# Surface energy and mean nearest-neighbour distance for films with (001) faces that contain tungsten: calculated values

Below, the surface energy and mean nearest-neighbour distance are listed for 9 films with (001) faces that contain tungsten. These values were obtained from calculations with PET-OMAD-S in UPET.

```
crystal	crystal structure	film	surface energy (J/m²)	mean nearest-neighbour distance (Å)
W(001)	bcc	14.3 Å	4.29	2.68
V2WGe6(001)	C222	19.9 Å	1.39	2.55
HfWO4(001)	P2_1	10.3 Å	2.11	2.00
Ta2WSi6(001)	C222	13.1 Å	2.15	2.54
WC(001)	Cmcm	8.9 Å	3.33	2.05
WO2(001)	P4_2/mnm	6.8 Å	1.79	1.93
WMo6(001)	C2/m	10.4 Å	3.30	2.59
WPbO4(001)	I4_1/a	6.1 Å	0.25	1.91
WMo(001)	P2_1/m	10.3 Å	3.60	2.59
```

Of all crystals listed, W(001) has the highest surface energy, at 4.29 J/m², and WPbO4(001) the lowest, at 0.25 J/m². Where the mean nearest-neighbour distance is larger, the surface energy is mostly higher too. Against this tendency, V2WGe6(001) has a larger mean nearest-neighbour distance than HfWO4(001) (2.55 Å against 2.00 Å) and still a lower surface energy (1.39 J/m² against 2.11 J/m²).